The table lists band gap and volume per atom for 6 crystals of space group Imm2. All values were calculated with PBEsol in GPAW.

| crystal | band gap (eV) | volume per atom (Å³) |
|---|---|---|
| Si3Ge5Sn2 | 0.186 | 23.948 |
| GaAsTeS2 | 0.000 | 26.341 |
| Si2N2O | 4.791 | 12.153 |
| GaIn4SbAs4 | 0.000 | 28.139 |
| AlGa4As5 | 0.659 | 23.020 |
| SiGe9 | 0.216 | 22.650 |

As a rule, the volume per atom is smaller in crystals whose band gap is larger. The tendency does not hold for every pair. For AlGa4As5, the band gap is larger than for SiGe9 (0.659 eV and 0.216 eV), but the volume per atom is larger (23.020 Å³ and 22.650 Å³).